For 8 antimony interstitials, we report the defect formation energy and maximum shift of a host atom as obtained from calculations with SevenNet-l3i5, run in SevenNet 0.13.0.

| crystal | crystal structure | defect | defect formation energy (eV) | max. shift of a host atom (Å) |
|---|---|---|---|---|
| ScNiSb | half-Heusler | Sb interstitial, cell of 25 atoms | 4.040 | 0.170 |
| Ga2SbAs | R3m | Sb interstitial, cell of 29 atoms | 2.557 | 1.378 |
| AlSb | Cmc2_1 | Sb interstitial, +0.5% biaxial strain in the (11-20) plane, cell of 33 atoms | 2.450 | 1.532 |
| In5SbAs4 | R3m | Sb interstitial, cell of 31 atoms | 2.439 | 2.321 |
| Ga3Sb2As | Imm2 | Sb interstitial, cell of 31 atoms | 2.412 | 1.330 |
| In6SbAs4P | Cm | Sb interstitial, cell of 37 atoms | 2.126 | 1.419 |
| In3Sb2As | I-4m2 | Sb interstitial, cell of 31 atoms | 1.810 | 1.611 |
| K2ZrSb2S6 | P-3 | Sb interstitial, cell of 34 atoms | 1.234 | 0.217 |

The maximum shift of a host atom is largest for the Sb interstitial in In5SbAs4, with 2.321 Å, and smallest for the Sb interstitial in ScNiSb, with 0.170 Å. No clear trend connects the maximum shift of a host atom with the defect formation energy here. The 5 crystals that contain arsenic have a mean maximum shift of a host atom of 1.612 Å, compared with 0.640 Å for the rest. All defects are neutral, and their energies refer to atoms exchanged with the pure elements.